The table below lists the band gap, density and lattice parameter a of 8 crystals with the zinc-blende structure. All values were calculated with PW91 in VASP 6.6.1.

```
crystal  band gap (eV)  density (g/cm³)  a (Å)
BN               4.503            3.464   3.62
BeTe             2.034            4.976   5.67
AlP              1.637            2.309   5.50
AlSb             1.230            4.084   6.23
ZnO              0.646            5.474   4.62
CdTe             0.572            5.493   6.62
GaSb             0.000            5.298   6.21
InSb             0.000            5.390   6.63
```

It can be seen that lattice parameter a and band gap mostly run in opposite directions: the crystals with a larger lattice parameter a usually have a smaller band gap. An exception to this tendency is formed by BeTe and ZnO. The lattice parameter a of BeTe is larger (5.67 Å against 4.62 Å), yet its band gap (2.034 eV) is larger than that of ZnO (0.646 eV).

Volumes calculated with PW91 are usually slightly larger than measured ones, so the densities come out slightly too low.